For 6 point defects in crystals that contain calcium we now have outward shift of the neighbours, defect formation energy and density of states near the Fermi level, calculated at the PBE level in Quantum ESPRESSO 7.5. They are all in the table.

```json
[
  {"crystal": "SrCaCu2O4", "crystal structure": "P4/mmm", "defect": "Ca-on-Sr antisite, cell of 32 atoms", "mean outward shift of neighbours (Å)": -0.1, "defect formation energy (eV)": -0.15, "DOS within 0.4 eV of the Fermi level (states/eV per atom)": 0.192},
  {"crystal": "CaAl2", "crystal structure": "cubic Laves", "defect": "Al-on-Ca antisite, cell of 24 atoms", "mean outward shift of neighbours (Å)": 0.0, "defect formation energy (eV)": 0.60, "DOS within 0.4 eV of the Fermi level (states/eV per atom)": 0.508},
  {"crystal": "CaAl2Si2", "crystal structure": "P-3m1", "defect": "Si vacancy, +1% biaxial strain in the (0001) plane, cell of 29 atoms", "mean outward shift of neighbours (Å)": -0.1, "defect formation energy (eV)": 1.78, "DOS within 0.4 eV of the Fermi level (states/eV per atom)": 0.218},
  {"crystal": "CaAg", "crystal structure": "Cmcm", "defect": "Ca vacancy, cell of 23 atoms", "mean outward shift of neighbours (Å)": 0.0, "defect formation energy (eV)": 1.87, "DOS within 0.4 eV of the Fermi level (states/eV per atom)": 0.531},
  {"crystal": "CaMnSi", "crystal structure": "P4/nmm", "defect": "Ca vacancy, cell of 23 atoms", "mean outward shift of neighbours (Å)": 0.0, "defect formation energy (eV)": 2.41, "DOS within 0.4 eV of the Fermi level (states/eV per atom)": 0.759},
  {"crystal": "CaCuO2", "crystal structure": "P4/mmm", "defect": "Ca vacancy, cell of 31 atoms", "mean outward shift of neighbours (Å)": 0.1, "defect formation energy (eV)": 6.72, "DOS within 0.4 eV of the Fermi level (states/eV per atom)": 0.329}
]
```

The defect formation energy of the Ca vacancy in CaCuO2 is highest in the table at 6.72 eV, while that of the Ca-on-Sr antisite in SrCaCu2O4 is lowest at −0.15 eV. On the whole, crystals with a larger outward shift of the neighbours also have a higher defect formation energy, though not every pair follows this. The Al-on-Ca antisite in CaAl2 and the Si vacancy in CaAl2Si2 don't fit this. The outward shift of the neighbours of the Al-on-Ca antisite in CaAl2 is larger (0.0 Å vs. −0.1 Å), but its defect formation energy of 0.60 eV is lower than the 1.78 eV of the Si vacancy in CaAl2Si2. The defect energies listed are for neutral defects, with the pure elements as the source and sink of atoms.